For 9 crystals of three elements, the mean nearest-neighbour distance and band gap below were calculated with BLYP using the unnamed code.

```
crystal          structure  mean nearest-neighbour distance (Å)  band gap (eV)
GaPO4                  I-4                                 1.60           4.54
MgSiO3                 R-3                                 1.84           5.78
Zn3CdO4                 Pm                                 2.04           0.42
ZrHf3O8              P-42m                                 2.07           4.42
Hf3SnO8              P-43m                                 2.09           3.68
LaAgO2            P6_3/mmc                                 2.18           2.83
KTaO3     cubic perovskite                                 2.20           2.14
In3As2P               Imm2                                 2.67           0.00
Li9Bi2Sb              Immm                                 2.89           0.67
```

The mean nearest-neighbour distance mostly falls as the band gap rises, being smaller in crystals whose band gap is larger. Against this, LaAgO2 has a larger band gap than Zn3CdO4 (2.83 eV against 0.42 eV) but a larger mean nearest-neighbour distance (2.18 Å against 2.04 Å). The mean nearest-neighbour distance is largest for Li9Bi2Sb and smallest for GaPO4, at 2.89 Å and 1.60 Å.